Volume per atom and elastic constant C11 of crystals of three elements

The volume per atom and elastic constant C11 shown for these 11 crystals of three elements come from PBE calculations run in GPAW.

```
crystal         structure  volume per atom (Å³)  C11 (GPa)
ScCuTe2              P3m1                26.282      89.65
K4I3Cl              Pm-3m                43.050      26.85
LiMgBi       half-Heusler                23.558      44.71
Ti4GeC3             P-43m                15.424     160.67
SiPbC2                R3m                14.348     268.67
SiGeSn2              P3m1                28.810      69.71
SrGeO3   cubic perovskite                11.498     289.51
Ti2PBr              P-6m2                17.142     153.70
CoPdSi       half-Heusler                13.967     294.05
TiTl2F6             P-3m1                17.355      39.27
Al3Sb2P             I-4m2                26.706     109.87
```

A larger volume per atom mostly goes with a lower elastic constant C11. Al3Sb2P has a larger volume per atom than TiTl2F6 (26.706 Å³ against 17.355 Å³). Its elastic constant C11, at 109.87 GPa, is nevertheless higher than the 39.27 GPa of TiTl2F6. A near match in volume per atom (17.142 Å³ for Ti2PBr, 17.355 Å³ for TiTl2F6) comes with a clear gap in elastic constant C11 (153.70 GPa against 39.27 GPa).